### Basal-plane phonon-limited electron mobility at 300 K, minimum direct gap and mean nearest-neighbour distance of crystals that contain aluminium from calculation

The basal-plane phonon-limited electron mobility at 300 K, minimum direct gap and mean nearest-neighbour distance in this table belong to 11 crystals that contain aluminium and result from calculations with r2SCAN in VASP 6.6.1. Mobilities combine HSE06 bands (VASP) with GGA electron–phonon couplings (Quantum ESPRESSO).

```json
[
  {"crystal": "Al2InAs3", "structure": "I-4m2", "basal-plane phonon-limited electron mobility at 300 K (cm²/(V s))": 3292.3, "minimum direct gap (eV)": 1.58, "mean nearest-neighbour distance (Å)": 2.4927},
  {"crystal": "Sc2AlGaN4", "structure": "P3m1", "basal-plane phonon-limited electron mobility at 300 K (cm²/(V s))": 623.7, "minimum direct gap (eV)": 3.22, "mean nearest-neighbour distance (Å)": 1.9789},
  {"crystal": "AlAuS2", "structure": "R-3m", "basal-plane phonon-limited electron mobility at 300 K (cm²/(V s))": 512.6, "minimum direct gap (eV)": 2.48, "mean nearest-neighbour distance (Å)": 2.3253},
  {"crystal": "AlSiP", "structure": "P3m1", "basal-plane phonon-limited electron mobility at 300 K (cm²/(V s))": 506.1, "minimum direct gap (eV)": 2.33, "mean nearest-neighbour distance (Å)": 2.3349},
  {"crystal": "AlInP2", "structure": "I-42d", "basal-plane phonon-limited electron mobility at 300 K (cm²/(V s))": 481.4, "minimum direct gap (eV)": 1.99, "mean nearest-neighbour distance (Å)": 2.4162},
  {"crystal": "Y2AlGaN4", "structure": "P3m1", "basal-plane phonon-limited electron mobility at 300 K (cm²/(V s))": 475.5, "minimum direct gap (eV)": 2.18, "mean nearest-neighbour distance (Å)": 2.0247},
  {"crystal": "Al3SbAs2", "structure": "I-4m2", "basal-plane phonon-limited electron mobility at 300 K (cm²/(V s))": 425.4, "minimum direct gap (eV)": 1.60, "mean nearest-neighbour distance (Å)": 2.5093},
  {"crystal": "Al2GaAsP2", "structure": "P3m1", "basal-plane phonon-limited electron mobility at 300 K (cm²/(V s))": 404.1, "minimum direct gap (eV)": 2.06, "mean nearest-neighbour distance (Å)": 2.3780},
  {"crystal": "GaAlP2", "structure": "I-42d", "basal-plane phonon-limited electron mobility at 300 K (cm²/(V s))": 358.2, "minimum direct gap (eV)": 1.92, "mean nearest-neighbour distance (Å)": 2.3655},
  {"crystal": "AlB2N3", "structure": "P3m1", "basal-plane phonon-limited electron mobility at 300 K (cm²/(V s))": 293.9, "minimum direct gap (eV)": 4.88, "mean nearest-neighbour distance (Å)": 1.5925},
  {"crystal": "AlPS4", "structure": "I-4", "basal-plane phonon-limited electron mobility at 300 K (cm²/(V s))": 30.7, "minimum direct gap (eV)": 3.04, "mean nearest-neighbour distance (Å)": 2.0855}
]
```

This set of crystals shows no clear link between minimum direct gap and basal-plane phonon-limited electron mobility at 300 K. Compare Al2InAs3 with Al3SbAs2. Their minimum direct gaps almost match, at 1.58 eV and 1.60 eV, while their basal-plane phonon-limited electron mobilities at 300 K differ clearly, at 3292.3 cm²/(V s) and 425.4 cm²/(V s). Averaged over the 3 crystals that contain arsenic, the basal-plane phonon-limited electron mobility at 300 K comes to 1373.9 cm²/(V s). The other crystals give a mean of 410.3 cm²/(V s).